## Crystals of space group I-4: band gaps

The table lists the band gaps of 10 crystals of space group I-4, as calculated with G0W0@PBE in VASP. The structures used had been relaxed beforehand with PBEsol. No calculation is involved in the mean atomic mass, which is given by the formula of each crystal.

| crystal | band gap (eV) | mean atomic mass (u) |
|---|---|---|
| AlPO4 | 8.959 | 20 |
| AlNO4 | 8.895 | 17 |
| AlAsO4 | 7.674 | 28 |
| BAsO4 | 7.167 | 25 |
| Mg2SiGeN4 | 4.828 | 26 |
| Al2GaInN4 | 3.278 | 37 |
| Ga5AsP4 | 1.950 | 55 |
| AlInHgSe4 | 1.772 | 94 |
| Ga4InAs5 | 0.988 | 77 |
| In5AsP4 | 0.905 | 77 |

A higher mean atomic mass is in general accompanied by a smaller band gap. The tendency is not followed by AlInHgSe4 and In5AsP4. Although the mean atomic mass of AlInHgSe4 is higher (94 u against 77 u), its band gap is larger than that of In5AsP4 (1.772 eV against 0.905 eV). Along the series AlNO4 8.895 eV, AlPO4 8.959 eV, AlAsO4 7.674 eV, where only one element changes down a group, the band gap rises at some steps and falls at others.